**Calculated volume per atom and density of crystals that contain ruthenium**

For 15 crystals that contain ruthenium, the table gives the volume per atom and density as we calculate them with LDA, using the unnamed plane-wave code.

```
crystal     structure  volume per atom (Å³)  density (g/cm³)
Co3RuSi8        Pm-3m                 12.81             5.43
Co3RuSi8         Cmmm                 12.80             5.43
CoRuSi4        P4/mmm                 13.30             5.67
CoPd2RuSi8       P2/m                 14.35             5.76
RuSi2        fluorite                 14.60             5.96
BaCaTiRuO6       Pmmm                 11.55             6.07
V2IrRuO8         P2/m                  9.78             7.40
VIrRu2O8           Pm                  9.96             7.97
RuSi            P2_13                 12.68             8.46
Gd2MnRuO6       Fm-3m                 10.80             8.71
FeRuTe4          P2/m                 21.04             8.78
TaRuO4           Cmmm                 10.81             8.86
Mn2CoRu          Pmmm                 11.22             9.98
Ru3Ge        P6_3/mmc                 13.32            11.71
TiTaRu2          P2/m                 14.93            11.98
```

The density does not follow the volume per atom in any clear way in this set. Mean atomic mass over volume per atom gives the density. In units of u and Å³, a factor of 1.6605 converts it to g/cm³. For the remaining crystals the mean density is 9.05 g/cm³, while for the 6 that contain silicon it is 6.12 g/cm³. With almost equal volume per atom, 13.30 Å³ for CoRuSi4 and 13.32 Å³ for Ru3Ge, the two crystals still differ clearly in density (5.67 g/cm³ and 11.71 g/cm³).